### Calculated outward shift of the neighbours and maximum shift of a host atom of point defects in crystals that contain sulfur

Consider 10 point defects in crystals that contain sulfur. For each of them, outward shift of the neighbours and maximum shift of a host atom were calculated with PBE+D3(BJ), using VASP 6.6.1, and the results are collected in the table.

```
crystal	crystal structure	defect	mean outward shift of neighbours (Å)	max. shift of a host atom (Å)
NbMoSe2S2	P-6m2	Mo vacancy, cell of 23 atoms	-0.04	0.036
Zr2TeS3	P3m1	S vacancy (site 1 of 3), cell of 23 atoms	0.03	0.042
GeSnSe3S	P3m1	Se-on-Sn antisite, cell of 24 atoms	-0.04	0.044
TaMoSe2S2	P3m1	Se-on-S antisite (next to 3 Ta), cell of 24 atoms	0.04	0.044
PtS2	CdI2 type	S vacancy, cell of 26 atoms	-0.01	0.063
HfSnSe3S	P3m1	S vacancy, cell of 23 atoms	0.08	0.086
ZrTiS4	P-3m1	Ti vacancy, cell of 23 atoms	0.01	0.093
Sb6Te6Se2S	Cm	Sb-on-Te antisite (site 1 of 4), cell of 30 atoms	-0.10	0.113
WMoSe2S2	P3m1	S-on-Mo antisite, cell of 24 atoms	0.08	0.126
TiSnSeS3	P3m1	Ti vacancy, cell of 23 atoms	0.03	0.138
```

Of all entries, the Ti vacancy in TiSnSeS3 shows the largest maximum shift of a host atom (0.138 Å), while the Mo vacancy in NbMoSe2S2 shows the smallest (0.036 Å). For this set, knowing outward shift of the neighbours tells us little about maximum shift of a host atom.